# Crystals that contain aluminium: effective electron mass and minimum direct gap

This page collects calculated effective electron mass and minimum direct gap for 10 crystals that contain aluminium. The calculations were carried out in the unnamed plane-wave code at the r2SCAN+D4 level.

```
crystal	structure	electron mass (mₑ)	minimum direct gap (eV)
Sr3Al2O6	I4/mmm	0.619	2.783
Al2Se2S	Imm2	0.374	2.686
Al2Ga2SiO8	C2/m	0.361	4.537
Al2AsP	R3m	0.320	2.620
Al4SbAs3	Cm	0.247	1.558
Al5Ga3As4P4	Cm	0.244	0.698
Al5Ga3Sb4As4	Cm	0.202	0.396
GaAlSb2	Pmn2_1	0.164	1.220
GaAlAs2	P-4m2	0.161	1.607
Al2Ga3As4P	R3m	0.132	1.448
```

For Al2Ga2SiO8, a minimum direct gap of 4.537 eV is calculated, which is the largest in the table. The smallest minimum direct gap is that of Al5Ga3Sb4As4, 0.396 eV. In general, the effective electron mass is larger where the minimum direct gap is larger. This does not hold for every pair. GaAlAs2 has a larger minimum direct gap than Al5Ga3As4P4 (1.607 eV against 0.698 eV), but a smaller effective electron mass (0.161 mₑ against 0.244 mₑ). Averaged over the 6 crystals that contain arsenic, the minimum direct gap is 1.388 eV. For the remaining crystals, the average is 2.806 eV.